Calculated maximum atomic spin moment and maximum gap near the Fermi level for nitrogen vacancies

The table lists 7 nitrogen vacancies with their maximum atomic spin moment and maximum gap near the Fermi level. We calculated these values with LDA, using GPAW.

| crystal | crystal structure | defect | max. spin moment of an atom (μB) | max. gap near the Fermi level (eV) |
|---|---|---|---|---|
| InB2N3 | – | N vacancy, sheet, cell of 23 atoms | 0.19 | 0.998 |
| Si3Ge3N8 | R3 | N vacancy (next to 1 Ge and 2 Si), cell of 27 atoms | 0.18 | 1.177 |
| Si9Ge3N16 | P1 | N vacancy (site 7 of 16), cell of 27 atoms | 0.16 | 1.690 |
| SiGeN2O | Cm | N vacancy (next to 2 Ge and 1 Si), cell of 29 atoms | 0.12 | 1.427 |
| TiSiN2O | P2_1 | N vacancy (next to 1 Si and 2 Ti), cell of 29 atoms | 0.34 | 1.726 |
| Si3N4 | P31c | N vacancy (site 4 of 4), cell of 27 atoms | 0.11 | 2.953 |
| Ge4SN4O | Cm | N vacancy (site 2 of 2), cell of 29 atoms | 0.11 | 1.076 |

The maximum gap near the Fermi level spans from 0.998 eV for the N vacancy in InB2N3 to 2.953 eV for the N vacancy in Si3N4. In this set, the maximum atomic spin moment does not follow the maximum gap near the Fermi level in any clear way.